Results for crystals of space group R3m: band gap and mean nearest-neighbour distance

This page collects calculated band gap and mean nearest-neighbour distance for 10 crystals of space group R3m. The calculations used r2SCAN+rVV10 as implemented in VASP. The mean atomic mass is not a calculated result. It follows from the formula.

```json
[
  {"crystal": "ZnSiN2", "mean atomic mass (u)": 30.37, "band gap (eV)": 1.1, "mean nearest-neighbour distance (Å)": 1.7729},
  {"crystal": "MgZnO2", "mean atomic mass (u)": 30.42, "band gap (eV)": 2.2, "mean nearest-neighbour distance (Å)": 1.9621},
  {"crystal": "AlBAsN", "mean atomic mass (u)": 31.68, "band gap (eV)": 0.0, "mean nearest-neighbour distance (Å)": 1.8842},
  {"crystal": "HfSi4GeN8", "mean atomic mass (u)": 33.97, "band gap (eV)": 2.0, "mean nearest-neighbour distance (Å)": 1.8610},
  {"crystal": "Al2SbP", "mean atomic mass (u)": 51.67, "band gap (eV)": 0.7, "mean nearest-neighbour distance (Å)": 2.4467},
  {"crystal": "SnGeSiC", "mean atomic mass (u)": 57.86, "band gap (eV)": 0.0, "mean nearest-neighbour distance (Å)": 2.1297},
  {"crystal": "GaInS2", "mean atomic mass (u)": 62.17, "band gap (eV)": 1.4, "mean nearest-neighbour distance (Å)": 2.4301},
  {"crystal": "Mg2SbBr", "mean atomic mass (u)": 62.57, "band gap (eV)": 0.0, "mean nearest-neighbour distance (Å)": 2.7203},
  {"crystal": "Sc2Ge3Te4Se2", "mean atomic mass (u)": 88.74, "band gap (eV)": 0.0, "mean nearest-neighbour distance (Å)": 2.7575},
  {"crystal": "SnTe", "mean atomic mass (u)": 123.16, "band gap (eV)": 0.3, "mean nearest-neighbour distance (Å)": 3.0746}
]
```

Of all entries, SnTe reaches the largest mean nearest-neighbour distance with 3.0746 Å, while ZnSiN2 stays at 1.7729 Å, the smallest value listed. Crystals with a higher mean atomic mass mostly have a larger mean nearest-neighbour distance as well. An exception appears with HfSi4GeN8, whose mean atomic mass of 33.97 u exceeds that of MgZnO2 (30.42 u). Its mean nearest-neighbour distance, 1.8610 Å, is nevertheless smaller than that of MgZnO2, 1.9621 Å.